Crystals that contain gold: calculated volume per atom and density

We calculated the volume per atom and density for 8 crystals that contain gold and collected the results in the table below. The method was PBEsol, and the program was the unnamed code. The mean atomic mass depended only on the formula, so it was not part of the calculated results.

| crystal | structure | volume per atom (Å³) | mean atomic mass (u) | density (g/cm³) |
|---|---|---|---|---|
| GaAuTe2 | I4/mcm | 23.20 | 130.47 | 9.3 |
| In3Au | Pm-3n | 22.96 | 135.36 | 9.8 |
| Mn2NiAuSb2 | R3m | 18.81 | 101.51 | 9.0 |
| LiAgAuSn | F-43m | 17.54 | 107.62 | 10.2 |
| Nb3Au | Pm-3n | 17.31 | 118.92 | 11.4 |
| Ag3Au2 | R-3m | 16.77 | 143.51 | 14.2 |
| AgAu2Pd2Pt | Amm2 | 15.75 | 151.62 | 16.0 |
| Ni3Au2 | R-3m | 13.36 | 114.00 | 14.2 |

Looking down the volume per atom column, we found the largest value for GaAuTe2 (23.20 Å³) and the smallest for Ni3Au2 (13.36 Å³). As a rule, a larger volume per atom went along with a lower density in this table. The rule was a tendency, and it had exceptions. The trend did not hold for every pair. GaAuTe2 had the larger volume per atom (23.20 Å³ against 18.81 Å³), yet its density (9.3 g/cm³) was higher than that of Mn2NiAuSb2 (9.0 g/cm³). GaAuTe2 turned out denser than Mn2NiAuSb2 even though its volume per atom was larger. This was because the mean atomic mass of GaAuTe2 was 130.47 u, compared with 101.51 u for Mn2NiAuSb2. Since density equals mean atomic mass over volume per atom, the higher mass outweighed the larger volume.